## Work function and density of states near the Fermi level for films that contain germanium

Below are the work function and density of states near the Fermi level of 7 films that contain germanium, as calculated using PW91 in PySCF 2.15.1. Structural relaxation was carried out separately, with PBEsol, prior to these calculations.

| crystal | crystal structure | film | work function (eV) | DOS within 0.2 eV of the Fermi level (states/eV per atom) |
|---|---|---|---|---|
| Pt2SiGe(100) | – | 7 Å, Ge at the surface | 4.9 | 0.261 |
| AuRuGe2(100) | Pmn2_1 | 5.5 Å | 4.5 | 0.551 |
| WGe2(001) | I4/mmm | 16.4 Å | 4.3 | 0.625 |
| Ta2Pt6Si3Ge(100) | – | 7 Å, Ta at the surface | 4.8 | 0.427 |
| Mo2Si3Ge(010) | Amm2 | 6.8 Å | 4.4 | 0.605 |
| WMoSi2Ge2(100) | – | 8 Å, Ge at the surface | 4.3 | 0.570 |
| CuIrGe2(010) | Pnnm | 9.8 Å | 4.4 | 0.546 |

Crystals whose density of states near the Fermi level is higher mostly show a smaller work function. Compare AuRuGe2(100) with CuIrGe2(010): density of states near the Fermi level 0.551 states/eV per atom against 0.546 states/eV per atom, work function 4.5 eV against 4.4 eV. Here the higher density of states near the Fermi level comes with a larger work function, contrary to the tendency. For the 4 entries that contain silicon, the mean density of states near the Fermi level is 0.466 states/eV per atom. The remaining entries have a mean of 0.574 states/eV per atom.